The table below lists the Fermi velocities of 9 crystals of space group R-3m, calculated with LDA in ABINIT. The structures themselves were relaxed with r2SCAN, not with the method used for the values. Unlike the other columns, the mean atomic mass comes from the chemical formula, not from the calculations.

| crystal | mean atomic mass (u) | mean Fermi velocity (×10⁵ m/s) |
|---|---|---|
| TaCu | 122 | 5.2 |
| Ag | 108 | 13.0 |
| ScInTe2 | 104 | 2.6 |
| CsIrS2 | 97 | 2.8 |
| NbWSi2 | 83 | 4.7 |
| NiRu | 80 | 3.6 |
| ZrNbN2 | 53 | 8.2 |
| ZrVN2 | 43 | 4.3 |
| ZrTiN2 | 42 | 6.7 |

The highest Fermi velocity in the table belongs to Ag (13.0 ×10⁵ m/s), the lowest to ScInTe2 (2.6 ×10⁵ m/s). There is no clear tendency between Fermi velocity and mean atomic mass among these crystals.